This table records the minimum direct gap and effective hole mass calculated for 8 crystals that contain oxygen. GPAW 26.7.0 was used with MS2 throughout. The crystal structures had been relaxed with rev-vdW-DF2 before these calculations.

| crystal | structure | minimum direct gap (eV) | hole mass (mₑ) |
|---|---|---|---|
| GeSnO2 | Cmc2_1 | 2.1 | 0.948 |
| Ge5O6 | P2_1/c | 2.3 | 0.912 |
| GeSnO2 | Pmc2_1 | 1.7 | 0.543 |
| SnPbO2 | Cmc2_1 | 1.6 | 1.278 |
| PbTiO3 | P4mm | 2.5 | 0.470 |
| MgSi2GeO6 | R3 | 3.7 | 1.215 |
| PbZrO3 | P4mm | 2.6 | 0.558 |
| HfPbO3 | P4mm | 2.6 | 0.545 |

- Of the crystals in the table, SnPbO2 had the largest effective hole mass, at 1.278 mₑ, and PbTiO3 the smallest, at 0.470 mₑ.
- No clear relation between the effective hole mass and the minimum direct gap was seen in this table.
- A pair with nearly equal effective hole mass was GeSnO2 (Pmc2_1), at 0.543 mₑ, and HfPbO3, at 0.545 mₑ. The minimum direct gap was 1.7 eV for the first and 2.6 eV for the second.